Band gaps of crystals of space group R-3m, calculated values

Using VASP at the r2SCAN level, I obtained the band gaps of 13 crystals of space group R-3m, as listed below. The structures used here had already been relaxed with PBE+D3(BJ). Unlike the other columns, the mean atomic mass comes from the formula and not from any calculation.

| crystal | band gap (eV) | mean atomic mass (u) |
|---|---|---|
| NiO2 | 1.325 | 30.2 |
| ZnCl2 | 4.923 | 45.4 |
| Ta2Mo2O11 | 3.019 | 48.7 |
| Ta2W2O11 | 3.267 | 60.4 |
| CdCl2 | 4.091 | 61.1 |
| ZrCl | 0.000 | 63.3 |
| Sb2S3 | 0.361 | 67.9 |
| NiTe | 0.000 | 93.1 |
| Sb2Se3 | 0.000 | 96.1 |
| Bi2Se3 | 0.413 | 131.0 |
| Bi2TeSe2 | 0.806 | 140.7 |
| Bi2Te2S | 0.325 | 141.0 |
| Pt2Te3 | 0.000 | 154.6 |

In most cases, the crystal with the higher mean atomic mass has the smaller band gap. Not every pair follows this. For Bi2TeSe2 the mean atomic mass is 140.7 u and for ZrCl it is 63.3 u, so Bi2TeSe2 has the higher mean atomic mass, yet the band gap of Bi2TeSe2, 0.806 eV, is larger than that of ZrCl, 0.000 eV. The mean band gap is 3.005 eV among the 3 crystals that contain chlorine and 0.952 eV among the others.